### Effective hole mass, effective electron mass and volume per atom across a set of crystals that contain tin

In the unnamed code, with PBE+D3(BJ), the effective hole mass, effective electron mass and volume per atom were calculated for 12 crystals that contain tin, and the table reports the results.

```
crystal	structure	hole mass (mₑ)	electron mass (mₑ)	volume per atom (Å³)
GeSnF8	C2/m	3.2	0.667	13.4
SnSb2O6	R3	2.5	1.297	15.0
MgSn3O4	Cm	1.6	0.375	16.0
ZrHf2SnO8	I-42m	1.5	0.856	11.4
ZnSn3O4	I4mm	1.2	0.338	17.1
TiSi4Sn3S16	I-4m2	1.1	0.692	22.6
ZnSnO2	Imma	0.9	0.244	16.8
SnO	Pmn2_1	0.9	0.313	18.7
Sn2SeS3	P-3m1	0.8	0.422	23.4
Sn2SeS3	P3m1	0.6	0.356	23.3
ZrHfSn2S8	Pm	0.6	0.743	22.3
HfSn2SeS5	P3m1	0.6	0.495	22.8
```

In general, a larger effective hole mass goes with a smaller volume per atom in this table. The tendency does not hold for SnSb2O6 and ZrHf2SnO8. Of the two, SnSb2O6 has the larger effective hole mass (2.5 mₑ against 1.5 mₑ), while its volume per atom is larger: 15.0 Å³ against 11.4 Å³. Another exception is Sn2SeS3 (P-3m1) compared with ZrHfSn2S8. Although the effective hole mass of Sn2SeS3 (P-3m1) is larger (0.8 mₑ versus 0.6 mₑ), its volume per atom (23.4 Å³) is larger than that of ZrHfSn2S8 (22.3 Å³). The largest volume per atom in the table belongs to Sn2SeS3 (P-3m1) (23.4 Å³), the smallest to ZrHf2SnO8 (11.4 Å³). On average, the volume per atom is 22.9 Å³ for the 5 crystals that contain sulfur and 15.5 Å³ for the rest.